## Computed density and mean nearest-neighbour distance of crystals that contain tin

Listed are 7 crystals that contain tin with their density and mean nearest-neighbour distance, all calculated with rigid-ion Morse as implemented in LAMMPS 22 Jul 2025.

| crystal | structure | density (g/cm³) | mean nearest-neighbour distance (Å) |
|---|---|---|---|
| GeSn3O8 | I-42m | 6.86 | 1.892 |
| Zn2SnO4 | spinel | 6.62 | 1.966 |
| Ba3SrSn2O8 | Amm2 | 6.39 | 2.224 |
| MgZn3Sn2O8 | Pm | 6.11 | 1.978 |
| SrMgZrSnO6 | I-4 | 5.38 | 2.127 |
| SrCaZrSnO6 | P4mm | 5.24 | 2.195 |
| Ti4GeSnO12 | C222 | 2.71 | 1.769 |

The density and the mean nearest-neighbour distance show no clear relation in this table. The mean nearest-neighbour distances span 1.769 Å (Ti4GeSnO12) to 2.224 Å (Ba3SrSn2O8).